Table of maximum zone-centre phonon frequency without LO shift, density and net spin moment per atom, crystals that contain manganese

The table lists maximum zone-centre phonon frequency without LO shift, density and net spin moment per atom for 13 crystals that contain manganese, calculated with PBEsol in the unnamed plane-wave code.

```
crystal                 max. phonon at Γ, no LO shift (cm⁻¹)  density (g/cm³)  net moment per atom (μB)
Mn2FeP6C6 (P-31m)                                    1395.78             2.83                      0.13
MnFeF6 (R-3)                                          524.81             3.41                      0.98
MnCoC2O6 (R-3)                                       1369.82             4.10                      0.20
BaMn2Al2 (I4/mmm)                                     275.10             4.65                      0.00
Sr2MnSiO6 (P-3m1)                                     772.04             4.97                      0.30
BaMn2In2 (I4/mmm)                                     165.99             6.36                      0.00
Ba2MnCu2Se2O2 (I4/mmm)                                411.54             6.67                      0.47
Mn3Si (P6_3/mmc)                                      385.92             7.33                      0.98
MnNi (CsCl type)                                      258.74             7.99                      2.15
MnCu2 (Immm)                                          252.70             8.40                      1.22
MnAg (CsCl type)                                      193.48             8.58                      2.03
MnFe4Co3 (Im-3m)                                      327.45             8.59                      2.17
MnAg2N2 (P-3m1)                                       559.69             8.61                      0.48
```

In most pairs of crystals, the one with the higher density also has the larger net spin moment per atom. The tendency does not hold for BaMn2In2 and MnFeF6. Despite a higher density (6.36 g/cm³ against 3.41 g/cm³), BaMn2In2 has a smaller net spin moment per atom, 0.00 μB against 0.98 μB.